The following table collects calculated mean nearest-neighbour distance and formation energy for 10 crystals of space group P-1. We obtain them with r2SCAN+rVV10 in the unnamed plane-wave code. The calculations do not produce the mean atomic mass. It follows from the formula.

| crystal | mean nearest-neighbour distance (Å) | mean atomic mass (u) | formation energy (eV/atom) |
|---|---|---|---|
| H5C5SN3 | 1.183 | 10 | −0.0237 |
| TeH5C5N3 | 1.210 | 17 | 0.0711 |
| H5SeC9ClO | 1.275 | 14 | −0.1148 |
| SnH22C16Br6N2F2 | 1.327 | 18 | −0.3748 |
| PTeH2C8F3 | 1.362 | 21 | −0.2572 |
| H2SeC6S2Cl2 | 1.436 | 22 | 0.1034 |
| H2SeC6S2Br2 | 1.462 | 29 | 0.1608 |
| H2SeC6S2I2 | 1.496 | 36 | 0.2182 |
| MgMnW2O8 | 1.875 | 48 | −2.5211 |
| ZrHf3O8 | 2.060 | 63 | −3.8135 |

In this table, the mean nearest-neighbour distance and the formation energy show no clear relation. The mean formation energy is −2.1498 eV/atom among the 3 crystals that contain oxygen, compared with −0.0146 eV/atom among the others. Each step down the group raises the formation energy, as the series H2SeC6S2Cl2 0.1034 eV/atom, H2SeC6S2Br2 0.1608 eV/atom, H2SeC6S2I2 0.2182 eV/atom shows. The lowest formation energy belongs to ZrHf3O8 (−3.8135 eV/atom), the highest formation energy to H2SeC6S2I2 (0.2182 eV/atom).

Some of these crystals exist only on paper, and calculations like these cannot show whether all of them can be made.